The gap between filled and empty levels, maximum shift of a host atom, defect formation energy and outward shift of the neighbours reported here for 12 oxygen vacancies are calculated values. They were obtained with VASP, using PBEsol.

```
crystal    crystal structure                                                                              defect  gap between filled and empty levels (eV)  max. shift of a host atom (Å)  defect formation energy (eV)  mean outward shift of neighbours (Å)
SrTiO3      cubic perovskite                                                         O vacancy, cell of 34 atoms                                      0.00                          0.265                          5.17                                 0.149
TaNbO5                Pmc2_1                                 O vacancy (next to 1 Nb and 1 Ta), cell of 27 atoms                                      0.13                          0.159                          5.58                                 0.127
Na2LiSbO4              P-6m2  O vacancy (next to 1 Sb), −1% biaxial strain in the (0001) plane, cell of 31 atoms                                      0.10                          0.168                          1.26                                 0.000
La2SeO2                 C2/m                O vacancy, +1% biaxial strain in the (10-10) plane, cell of 29 atoms                                      0.29                          0.125                          6.34                                 0.114
NbAlO4              P2_12_12                                 O vacancy (next to 1 Al and 2 Nb), cell of 23 atoms                                      0.13                          0.357                          6.34                                 0.057
ZrO2                    C2/m                                           O vacancy (site 4 of 4), cell of 35 atoms                                      1.61                          0.092                          6.43                                 0.003
Mg6SO5                  P2/m                                           O vacancy (site 2 of 3), cell of 23 atoms                                      2.30                          0.044                          6.67                                 0.016
InGaZnO4                 R3m                                 O vacancy (next to 1 Ga and 3 Zn), cell of 27 atoms                                      0.64                          0.205                          4.35                                −0.111
Mg2GeO4                 Imma                                           O vacancy (site 4 of 4), cell of 27 atoms                                      2.38                          0.166                          4.39                                −0.158
SiGeSn2O8               Cmmm                           O vacancy (next to 1 Ge, 1 Si and 1 Sn), cell of 23 atoms                                      1.85                          0.786                          3.74                                −0.171
Ti3N2O3                 Cmcm                                           O vacancy (3-fold site), cell of 47 atoms                                      0.00                          0.322                          4.95                                 0.253
WMoO6                   P4mm                                           O vacancy (next to 1 W), cell of 31 atoms                                      0.00                          0.404                          3.34                                 0.404
```

Where the gap between filled and empty levels is larger, the outward shift of the neighbours is mostly smaller. An exception to this trend is the O vacancy in La2SeO2: its gap between filled and empty levels is larger than that of the O vacancy in Na2LiSbO4 (0.29 eV vs 0.10 eV), yet its outward shift of the neighbours is larger (0.114 Å vs 0.000 Å). The O vacancy in Mg6SO5 and the O vacancy in InGaZnO4 constitute a further exception. The gap between filled and empty levels of the O vacancy in Mg6SO5 (2.30 eV) is larger than that of the O vacancy in InGaZnO4 (0.64 eV), but its outward shift of the neighbours (0.016 Å) is larger than that of the O vacancy in InGaZnO4 (−0.111 Å).

The defects are neutral, and their energies refer to atoms exchanged with the pure elements.